**Calculated band gaps of crystals of space group Pmm2**

The band gaps given below for 8 crystals of space group Pmm2 were obtained from LDA calculations performed with CP2K. Prior to these calculations, the geometries were optimised with rev-vdW-DF2. We note that the mean atomic mass follows from the composition and was not computed.

```
crystal    mean atomic mass (u)  band gap (eV)
Sc2GaBN4                   28.3            0.0
CrGaS2Br2                  57.6            0.2
AlBN2                      16.5            2.7
AlFeBi2O6                  59.7            0.7
AlBAs2                     46.9            0.3
FeNiSeS                    56.4            0.0
AlBP2                      24.9            0.4
CuSnO2                     53.6            0.0
```

No clear relation between the band gap and the mean atomic mass is apparent in this table. The band gap falls steadily on going down the group in the series AlBN2 2.7 eV, AlBP2 0.4 eV, AlBAs2 0.3 eV. Taking the 4 entries that contain aluminium separately, we obtain a mean band gap of 1.0 eV, against 0.1 eV for the rest of the table. These results do not establish that every crystal considered can be produced, and a number of them remain purely hypothetical.